Elastic constant C33, bulk modulus and density of crystals that contain phosphorus

For 11 crystals that contain phosphorus, the elastic constant C33, bulk modulus and density were computed at the SevenNet-0 level with SevenNet. The table gives the results. It remains open from these calculations whether all of the crystals can be made, since some exist only on paper.

| crystal | structure | C33 (GPa) | bulk modulus (GPa) | density (g/cm³) |
|---|---|---|---|---|
| CuPTe2 | P-4m2 | 28.1 | 39.2 | 5.5 |
| In7As6P | R3m | 67.7 | 42.3 | 5.2 |
| Li3LaBiP | P3m1 | 77.5 | 47.6 | 5.2 |
| Li3LaSbP | P3m1 | 82.9 | 50.3 | 4.2 |
| In6AsP5 | R3 | 86.4 | 55.0 | 4.8 |
| Al2In2Sb2PN | P3m1 | 86.5 | 51.0 | 4.7 |
| Ga2CuPSe2 | I-4m2 | 95.0 | 66.8 | 4.9 |
| Ga2AsP | P-4m2 | 106.5 | 68.1 | 4.6 |
| Li3LaAsP | P3m1 | 108.1 | 58.1 | 3.9 |
| Al3In5P8 | R3m | 109.0 | 65.3 | 3.9 |
| TaWMoP3 | P3m1 | 413.8 | 221.3 | 10.2 |

Of all entries, TaWMoP3 has the highest elastic constant C33, 413.8 GPa, and CuPTe2 the lowest, 28.1 GPa. The table shows a tendency for the bulk modulus to rise along with the elastic constant C33.

Li3LaAsP and Ga2CuPSe2 go against this tendency. Li3LaAsP has the higher elastic constant C33 (108.1 GPa against 95.0 GPa), yet its bulk modulus, 58.1 GPa, is lower than that of Ga2CuPSe2, 66.8 GPa. Likewise, Al3In5P8 has a higher elastic constant C33 than Ga2AsP (109.0 GPa against 106.5 GPa), and still its bulk modulus is lower: 65.3 GPa for Al3In5P8, 68.1 GPa for Ga2AsP. Along Li3LaAsP 108.1 GPa, Li3LaSbP 82.9 GPa, Li3LaBiP 77.5 GPa, where a single element moves down its group, the elastic constant C33 falls steadily.